Formation energy and band gap for crystals of space group R3c

The values in the table are not measured but calculated: formation energy and band gap for 18 crystals of space group R3c, obtained with r2SCAN in GPAW. Keep in mind that the mean atomic mass needs no calculation of this kind, since the formula alone fixes it.

| crystal | formation energy (eV/atom) | mean atomic mass (u) | band gap (eV) |
|---|---|---|---|
| Na3AsSe3 | -0.9424 | 54.40 | 2.0 |
| CsPbF3 | -2.7000 | 79.42 | 3.9 |
| NiSnO3 | -1.5624 | 45.08 | 1.3 |
| Ag3AsO3 | -0.6176 | 63.79 | 2.1 |
| K3SbSe4 | -1.0364 | 69.37 | 1.8 |
| ScBiO3 | -2.5436 | 60.39 | 3.6 |
| AlInO3 | -2.4991 | 37.96 | 3.2 |
| TiRuO3 | -2.2139 | 39.39 | 0.6 |
| Ag3PS3 | -0.1749 | 64.39 | 1.5 |
| AlBiO3 | -2.2359 | 56.79 | 3.5 |
| Ag3AsS3 | -0.1779 | 70.67 | 1.3 |
| CsGeF3 | -2.6243 | 52.51 | 4.7 |
| Au3PS3 | -0.1037 | 102.58 | 2.0 |
| CsSnF3 | -2.6680 | 61.72 | 4.1 |
| MgHfO3 | -3.4344 | 50.16 | 5.9 |
| Cu3AsSe3 | -0.1159 | 71.78 | 0.5 |
| HfZnO3 | -2.8615 | 58.37 | 4.3 |
| Ag3AsSe3 | -0.1313 | 90.78 | 1.0 |

On the whole, the formation energy decreases as the band gap increases. A case that runs against it is Au3PS3, whose band gap of 2.0 eV exceeds the 0.6 eV of TiRuO3, while its formation energy of -0.1037 eV/atom is higher than the value for TiRuO3, -2.2139 eV/atom. Consider Ag3AsO3 2.1 eV, Ag3AsS3 1.3 eV, Ag3AsSe3 1.0 eV. Here a single element moves down its group, and the band gap becomes smaller at each step.